# Crystals that contain gold and their calculated formation energy and density of states near the Fermi level

Calculations with PBE in GPAW 26.7.0 give the formation energy and density of states near the Fermi level listed below for 15 crystals that contain gold. The mean atomic mass follows from the chemical formula alone and is not a result of the calculations.

| crystal | structure | formation energy (eV/atom) | mean atomic mass (u) | DOS within 0.2 eV of the Fermi level (states/eV per atom) |
|---|---|---|---|---|
| AuSbTe2 | R3m | −0.056 | 143.48 | 0.61 |
| Cu2AuAsTe4 | P-42m | −0.023 | 113.67 | 0.57 |
| CrAu4 | I4/m | 0.027 | 167.98 | 0.50 |
| AgAuPb6 | R-3m | 0.069 | 193.50 | 0.45 |
| AgAuSn2 | P-6m2 | −0.090 | 135.56 | 0.39 |
| NiAuSi2 | Pmn2_1 | −0.079 | 77.96 | 0.36 |
| CuAgAu2Sn2 | Immm | −0.087 | 133.80 | 0.35 |
| Au3BrCl2 | Immm | 0.127 | 123.62 | 0.35 |
| AgAuHg2 | Heusler | 0.058 | 176.50 | 0.31 |
| Na2Au | I4/mcm | −0.290 | 80.98 | 0.31 |
| AlGaAu | half-Heusler | −0.335 | 97.89 | 0.30 |
| Li2Au3Sn | C2/m | −0.421 | 120.58 | 0.28 |
| InAu2 | Amm2 | −0.110 | 169.59 | 0.27 |
| NaAuCl2 | P4/mmm | −0.856 | 72.72 | 0.13 |
| LuAuSeS | R3m | −0.967 | 120.74 | 0.03 |

Of all crystals listed, AuSbTe2 has the highest density of states near the Fermi level (0.61 states/eV per atom), while LuAuSeS has the lowest (0.03 states/eV per atom). As a general tendency, the formation energy is higher where the density of states near the Fermi level is higher. One exception concerns AuSbTe2 and Au3BrCl2. The density of states near the Fermi level is higher for AuSbTe2 (0.61 states/eV per atom) than for Au3BrCl2 (0.35 states/eV per atom), while the formation energy of AuSbTe2, at −0.056 eV/atom, is lower than that of Au3BrCl2, at 0.127 eV/atom.